Crystals of space group P6_3/mmc that contain carbon: volume per atom and formation energy

For 13 crystals of space group P6_3/mmc that contain carbon, the volume per atom and formation energy were computed at the PBEsol level with VASP 6.6.1. The table gives the results. The mean atomic mass listed here is derived from the formula rather than calculated.

| crystal | mean atomic mass (u) | volume per atom (Å³) | formation energy (eV/atom) |
|---|---|---|---|
| Ti2SnC | 56.6 | 14.55 | -0.8233 |
| Hf3AlC2 | 97.7 | 14.97 | -0.8662 |
| Al3BC3 | 18.3 | 9.94 | 0.6407 |
| Ti4Al3C6 | 26.5 | 10.43 | -0.5632 |
| V4ZnC3 | 38.1 | 10.17 | -0.5109 |
| HfNb4C3 | 73.3 | 13.40 | -0.5355 |
| Nb2AlC | 56.2 | 14.30 | -0.5952 |
| ReC2 | 70.1 | 9.52 | 1.3595 |
| V4SiC3 | 33.5 | 9.91 | -0.5923 |
| Be3GeC2 | 20.6 | 8.63 | 0.4991 |
| Ti2GaC | 44.4 | 13.34 | -0.8327 |
| V2GeC | 46.6 | 11.55 | -0.5810 |
| Zr2Al3C4 | 34.6 | 11.86 | -0.5277 |

As the volume per atom grows, the formation energy tends to fall, though not in every case. An exception appears between Zr2Al3C4 (volume per atom 11.86 Å³, formation energy -0.5277 eV/atom) and V4SiC3 (volume per atom 9.91 Å³, formation energy -0.5923 eV/atom). The volume per atom is larger for Zr2Al3C4, but its formation energy is higher. Al3BC3 and V4SiC3 have nearly the same volume per atom, 9.94 Å³ and 9.91 Å³, but clearly different formation energies, 0.6407 eV/atom and -0.5923 eV/atom.